Elemental crystals: Fermi velocity and density of states near the Fermi level

For 8 elemental crystals, the table gives the Fermi velocity and density of states near the Fermi level calculated with r2SCAN in GPAW.

| crystal | structure | mean Fermi velocity (×10⁵ m/s) | DOS within 0.2 eV of the Fermi level (states/eV per atom) |
|---|---|---|---|
| Ge | I4/mmm | 17.10 | 0.43 |
| Ge | P6_3/mmc | 13.17 | 0.43 |
| Mg | fcc | 11.12 | 0.45 |
| Cu | P6_3/mmc | 10.30 | 0.29 |
| Nb | P6/mmm | 4.89 | 0.94 |
| Fe | bcc | 4.56 | 0.74 |
| Ca | bcc | 4.23 | 1.45 |
| Y | fcc | 3.35 | 1.67 |

In most cases, the crystals whose density of states near the Fermi level is higher have a lower Fermi velocity. Not every pair follows this. For Ge (I4/mmm), the density of states near the Fermi level is higher than for Cu (0.43 states/eV per atom against 0.29 states/eV per atom), but the Fermi velocity is higher (17.10 ×10⁵ m/s against 10.30 ×10⁵ m/s). Fermi velocity ranges from 3.35 ×10⁵ m/s for Y to 17.10 ×10⁵ m/s for Ge (I4/mmm).